For 7 crystals of two elements, the table gives the electron–phonon coupling constant, phonon-limited resistivity at 300 K, volume per atom and density as calculated with PBEsol in ABINIT 10.8.3.

```
crystal,structure,electron–phonon coupling λ,resistivity from phonons at 300 K (μΩ cm),volume per atom (Å³),density (g/cm³)
BaAu2,P6/mmm,0.3,18.01,27.303,10.770
ScSb,rock salt,0.1,15.04,24.459,5.659
LuAg,CsCl type,0.3,12.95,21.569,10.888
CaCd,CsCl type,0.3,10.93,26.802,4.724
Ta3Ru,Fm-3m,0.3,8.74,16.333,16.367
GaCo,CsCl type,0.1,7.91,11.471,9.312
LiMg,P4/mmm,0.3,6.97,19.901,1.304
```

Of all crystals in the table, BaAu2 has the highest phonon-limited resistivity at 300 K (18.01 μΩ cm) and LiMg the lowest (6.97 μΩ cm). The table shows a tendency for phonon-limited resistivity at 300 K and volume per atom to rise together. Compare ScSb with CaCd: ScSb has the higher phonon-limited resistivity at 300 K, 15.04 μΩ cm against 10.93 μΩ cm, while its volume per atom of 24.459 Å³ is smaller than the 26.802 Å³ of CaCd.